Below are 6 sheets that contain sulfur. For each, the band gap, energy above the bulk and layer spacing were calculated with PBE+D3(BJ), using SIESTA.

| crystal | form | band gap (eV) | energy above the bulk (J/m²) | layer spacing (Å) |
|---|---|---|---|---|
| Ga2SeS | 4 layers | 1.4 | 0.3 | 7.778 |
| ZnCdP2S6 | 2 layers | 2.2 | 0.4 | 6.482 |
| SnS2 | 4 layers | 1.2 | 0.4 | 5.723 |
| Sn3Se5S | 2 layers | 0.8 | 0.4 | 5.913 |
| GeSeS | 3 layers | 0.0 | 0.5 | 5.849 |
| Bi2Te2S | 2 layers | 0.6 | 0.5 | 9.870 |

The layer spacing reaches its maximum for Bi2Te2S and its minimum for SnS2. The two values are 9.870 Å and 5.723 Å. Here the layer spacing does not follow the band gap in any clear way.